**Values of Poisson's ratio, elastic constant C11, density and maximum zone-centre phonon frequency without LO shift in crystals that contain zinc**

Calculations with PET-OMAD-S in UPET supplied the Poisson's ratio, elastic constant C11, density and maximum zone-centre phonon frequency without LO shift of the 14 crystals that contain zinc shown in the table.

```
crystal,structure,Poisson's ratio,C11 (GPa),density (g/cm³),"max. phonon at Γ, no LO shift (cm⁻¹)"
Zn2Si,antifluorite,0.448,93.0,5.364,233
HfZnCu2Se4,I-4,0.391,81.3,6.374,235
LiZnCu2,Heusler,0.386,94.0,6.866,428
ZnHgSe2,R3m,0.340,82.8,6.917,208
ZnHgSe2,P-4m2,0.335,88.6,6.937,204
Mg2Zn3SeS4,R3m,0.335,104.5,3.545,384
LiZnPt2,P4/mmm,0.329,182.5,14.633,461
SrZnSbF,P4/nmm,0.328,97.4,5.772,254
Zn7Te6Se,R-3m,0.326,93.1,7.017,153
Zn3BeS4,P3m1,0.298,127.6,3.849,583
ScZnInC2,P-4m2,0.286,172.9,5.484,523
LiZn2,P6/mmm,0.282,136.2,5.342,288
ScZn2,I4/mmm,0.268,109.0,5.911,206
MgZnSe2,P4/mmm,0.264,122.0,5.329,234
```

Among the crystals listed, Zn2Si has the highest Poisson's ratio, at 0.448, and MgZnSe2 the lowest Poisson's ratio, at 0.264. In most pairs of crystals, the one whose Poisson's ratio is higher has the lower elastic constant C11.

One departure from the trend concerns LiZnPt2 and ScZn2. The Poisson's ratio is 0.329 for LiZnPt2 and 0.268 for ScZn2, while the elastic constant C11 is 182.5 GPa and 109.0 GPa respectively, so the elastic constant C11 of LiZnPt2 is higher. The tendency is also broken by Mg2Zn3SeS4 and Zn7Te6Se, since the higher Poisson's ratio belongs to Mg2Zn3SeS4 (0.335, against 0.326 for Zn7Te6Se) while Mg2Zn3SeS4 has the higher elastic constant C11 (104.5 GPa, against 93.1 GPa). Mg2Zn3SeS4 and LiZnPt2 have nearly the same Poisson's ratio (0.335 and 0.329) but clearly different values of the elastic constant C11, at 104.5 GPa and 182.5 GPa.